### Calculated transverse speed of sound and elastic constant C11 for crystals that contain scandium

For 20 crystals that contain scandium, the table gives transverse speed of sound and elastic constant C11. Everything in it was computed with MACE-MPA-0 in MACE. The mean atomic mass is taken from the formula, not from any of the calculations.

| crystal | transverse speed of sound (km/s) | mean atomic mass (u) | C11 (GPa) |
|---|---|---|---|
| BaSc2B2O7 (R32) | 2.62 | 30 | 113.20 |
| Sc2TeO6 (R-3) | 3.16 | 35 | 99.50 |
| LaScAl2O6 (P-3m1) | 3.71 | 33 | 192.17 |
| Sc2AlGaN4 (P4/mmm) | 5.09 | 30 | 417.21 |
| ScAl2InS6 (R3) | 3.15 | 41 | 136.14 |
| Sc2Ga4FeGe2 (I4/mmm) | 2.68 | 63 | 148.99 |
| ScAlIn2O6 (P-6m2) | 3.58 | 40 | 248.20 |
| ScAs (rock salt) | 3.41 | 60 | 185.96 |
| ScNiBi (half-Heusler) | 2.46 | 104 | 167.61 |
| Sc2PN (P4/mmm) | 4.88 | 34 | 230.00 |
| ScAlAsN (P3m1) | 2.20 | 40 | 135.12 |
| Sc2AlBiO6 (R-3) | 3.44 | 42 | 295.95 |
| YSc2Al2N5 (R3m) | 5.16 | 30 | 383.17 |
| Sc3In2N5 (R3m) | 2.95 | 43 | 195.36 |
| LaScB2Se6 (R-3) | 1.90 | 68 | 83.38 |
| GdScSi4 (I-4m2) | 2.14 | 52 | 106.47 |
| Sc2AlGaN4 (I-4) | 3.52 | 30 | 172.82 |
| Sc2AsSe (R-3m) | 3.23 | 61 | 137.49 |
| Sc5InN6 (P-3m1) | 5.16 | 35 | 395.37 |
| Sc2TiAlO6 (R32) | 3.49 | 26 | 265.05 |

As a rule, a higher transverse speed of sound goes along with a higher elastic constant C11 in this table, though it doesn't hold for every pair. Sc2TeO6 doesn't fit that tendency. Its transverse speed of sound is higher than that of ScNiBi (3.16 km/s against 2.46 km/s), yet its elastic constant C11 is lower (99.50 GPa against 167.61 GPa).